We calculated minimum direct gaps for 14 crystals that contain gallium with HSE06@PBE in GPAW, and the results are collected in the table below. The geometries were taken as relaxed with PBE+D3(BJ), a different method from the one used for these results. The mean atomic mass in the table is not a calculated result. It follows directly from the formula.

```
crystal,structure,minimum direct gap (eV),mean atomic mass (u)
Al3Ga5Se8,P3m1,1.973,66.3
AlGa4In3Te8,P3m1,0.958,104.4
AlGaIn2Se6,Cm,1.959,80.0
GaIn3Te2Se2,P3m1,0.796,103.4
GaSbI3Cl3,P3,2.631,84.8
AlGa4In3S8,P3m1,2.029,56.7
Ga3InSeS3,P3m1,1.903,62.4
GaIn3Se4,P2_1/m,1.033,91.3
GaInS2,P6_3mc,1.776,62.2
GaIn3Te4,Cm,0.246,115.6
Al2Ga2Se3S,P3m1,2.384,57.8
Al3GaB4N8,Pmm2,3.713,19.1
AlGa4In3Se8,P3m1,1.296,80.1
GaInSeS,P6_3mc,1.286,73.9
```

For minimum direct gap, the range runs from 0.246 eV for GaIn3Te4 up to 3.713 eV for Al3GaB4N8. In most cases a larger minimum direct gap goes along with a lower mean atomic mass.

GaSbI3Cl3 and GaInS2 are a case where it does not hold. GaSbI3Cl3 has 2.631 eV for minimum direct gap and GaInS2 has 1.776 eV, yet the mean atomic mass of GaSbI3Cl3 is higher, at 84.8 u against 62.2 u. The minimum direct gap drops steadily through AlGa4In3S8 2.029 eV, AlGa4In3Se8 1.296 eV, AlGa4In3Te8 0.958 eV, as one element moves down its group.

As usual with this kind of calculation, it is not clear that every crystal here can be made. Some exist only on paper.